# Calculated density and volume per atom of crystals that contain zinc

For 9 crystals that contain zinc, the density and volume per atom below were calculated with AM05 using SIESTA. Unlike the other columns, the mean atomic mass comes from the formula alone.

```
crystal	structure	density (g/cm³)	mean atomic mass (u)	volume per atom (Å³)
Zn2Pb6Te5Se3	Amm2	7.70	140.6	30.3
ZnSnSb2	I-42d	5.55	106.9	32.0
ZnCdAsI	R3m	4.98	94.9	31.7
Zn3Cd	I4/mmm	8.29	77.1	15.4
ZnCd3S4	Cm	4.64	66.4	23.7
SrZn2P2	P-3m1	4.65	56.1	20.0
CaZn3O4	Pm-3m	5.81	37.5	10.7
MgZn3O4	Pm	4.92	35.6	12.0
MgZn3O4	Amm2	4.72	35.6	12.5
```

A higher mean atomic mass tends to go with a larger volume per atom. The tendency fails for CaZn3O4 compared with MgZn3O4 (Amm2): mean atomic mass 37.5 u against 35.6 u, yet volume per atom 10.7 Å³ against 12.5 Å³, so its volume per atom is smaller despite its higher mean atomic mass. Of the crystals, 3 contain oxygen. Their mean volume per atom is 11.7 Å³, against 25.5 Å³ for the rest. The volume per atom ranges from 10.7 Å³ for CaZn3O4 to 32.0 Å³ for ZnSnSb2.